## Calculated mean nearest-neighbour distance and surface energy of films that contain arsenic

For each of the 16 films that contain arsenic below, the mean nearest-neighbour distance and surface energy were calculated with PET-MAD-S 1.6, using UPET.

```
crystal             crystal structure    film  mean nearest-neighbour distance (Å)  surface energy (J/m²)
Hg2AsI(11-20)                     R3m   9.0 Å                                2.585                  0.087
Zn6As3BrCl2(10-10)               P31m  12.3 Å                                2.372                  0.190
In6SbAs2P3(10-10)                P31m  13.0 Å                                2.573                  0.532
Ga3SbAs2(11-20)                  P3m1   8.4 Å                                2.473                  0.585
In5As2P3(11-20)                   R3m   8.6 Å                                2.555                  0.641
GaInAsP(11-20)                    R3m   6.1 Å                                2.434                  0.648
GaAs(110)                 zinc blende   8.2 Å                                2.435                  0.669
Al3SbAs2(11-20)                  P3m1   8.3 Å                                2.470                  0.706
Al4AsP3(010)                       Cm   3.9 Å                                2.304                  0.756
InPd2As(100)                   Pmn2_1   3.5 Å                                2.500                  0.841
TiAs2(010)                       Pnnm   9.8 Å                                2.537                  0.911
Al6SbAsP4(010)                     Cm  11.9 Å                                2.381                  0.969
Pd2As(10-10)                    P-62m   5.8 Å                                2.490                  1.021
B3SbAsP(11-20)                   P3m1   6.8 Å                                2.011                  1.393
NbMoAs2(10-10)                  P-3m1  14.4 Å                                2.532                  1.436
NbAs(100)                      I4_1md   5.2 Å                                2.561                  2.441
```

The surface energy and the mean nearest-neighbour distance do not appear to be related in any consistent way here. NbAs(100) has the highest surface energy in the table, at 2.441 J/m², while Hg2AsI(11-20) has the lowest, at 0.087 J/m².